## Gap between filled and empty levels, change in volume per atom and distance to the site's neighbours of molybdenum-doped crystals

The table below lists the gap between filled and empty levels, change in volume per atom and distance to the site's neighbours of 10 molybdenum-doped crystals, all calculated with PBE in Quantum ESPRESSO 7.5.

| crystal | crystal structure | defect | gap between filled and empty levels (eV) | change in volume (%) | mean distance to neighbours (Å) |
|---|---|---|---|---|---|
| WO3 | Im-3 | Mo-doped, cell of 32 atoms | 0.437 | −0.3 | 1.9119 |
| TaNbO5 | Pm | Mo-doped, cell of 28 atoms | 0.081 | −0.4 | 1.9715 |
| TaNO | P2_1/c | Mo-doped, cell of 24 atoms | 0.000 | −0.5 | 2.0857 |
| VO | R-3m | Mo-doped, cell of 32 atoms | 0.000 | 0.5 | 2.2052 |
| LaTaO4 | P2_1/c | Mo-doped, cell of 24 atoms | 0.206 | −0.4 | 1.9917 |
| HfWO5 | Pmma | Mo-doped, cell of 28 atoms | 0.080 | −0.3 | 1.9142 |
| Ba3SrNb2O9 | P-3m1 | Mo-doped, cell of 30 atoms | 0.000 | −0.9 | 1.8873 |
| LuScTa2O8 | P2 | Mo-doped, cell of 24 atoms | 0.356 | −0.5 | 2.0006 |
| NbAlO4 | Cmmm | Mo-doped, +2% biaxial strain in the (001) plane, cell of 24 atoms | 0.247 | −1.0 | 1.9853 |
| NbBiO4 | P2/c | Mo-doped, cell of 24 atoms | 0.127 | −0.5 | 2.0066 |

For these crystals, the gap between filled and empty levels and the distance to the site's neighbours appear to vary independently of each other.